Table of band gaps for crystals with the antifluorite structure

The table lists the band gaps of 6 crystals with the antifluorite structure, calculated with rSCAN in GPAW. The crystal structures had been relaxed with PBE beforehand. The mean atomic mass comes from the formula alone, not from the calculations.

| crystal | band gap (eV) | mean atomic mass (u) |
|---|---|---|
| Cs2S | 2.226 | 99 |
| Al2Pt | 0.000 | 83 |
| Rb2S | 2.248 | 68 |
| K2S | 2.632 | 37 |
| Na2S | 2.924 | 26 |
| Li2S | 3.852 | 15 |

Highest value of band gap: Li2S, 3.852 eV. Lowest value: Al2Pt, 0.000 eV. A higher mean atomic mass generally goes with a smaller band gap. An exception: Cs2S, with a higher mean atomic mass than Al2Pt (99 u against 83 u), has a band gap of 2.226 eV, which is larger than the 0.000 eV of Al2Pt. The values Li2S 3.852 eV, Na2S 2.924 eV, K2S 2.632 eV, Rb2S 2.248 eV, Cs2S 2.226 eV show the band gap falling at every step down the group.